The table lists the density, mean nearest-neighbour distance and lattice parameter c of 6 crystals of space group P-6m2 that contain tellurium, calculated with PBE+D3 in CP2K 2026.2. The mean atomic mass is computed from the formula and is not an output of the calculations.

| crystal | density (g/cm³) | mean nearest-neighbour distance (Å) | mean atomic mass (u) | c (Å) |
|---|---|---|---|---|
| GaInTeSe | 5.272 | 2.63 | 97.78 | 16.91 |
| GaTe | 5.233 | 2.57 | 98.66 | 16.93 |
| GaInTe2 | 5.380 | 2.70 | 109.94 | 17.37 |
| GaAuTeSe | 6.865 | 2.53 | 118.32 | 15.50 |
| GaHgTeSe | 6.245 | 2.59 | 119.22 | 15.80 |
| GaTlTeSe | 6.321 | 2.67 | 120.17 | 16.76 |

GaInTe2 shows the largest lattice parameter c in the table (17.37 Å). The smallest lattice parameter c belongs to GaAuTeSe (15.50 Å). There is an inverse tendency: where the density is higher, the lattice parameter c is usually smaller. Compare GaInTe2 and GaInTeSe: the density is 5.380 g/cm³ for GaInTe2 and 5.272 g/cm³ for GaInTeSe, so GaInTe2 has the higher density. Its lattice parameter c is nevertheless larger, at 17.37 Å against 16.91 Å.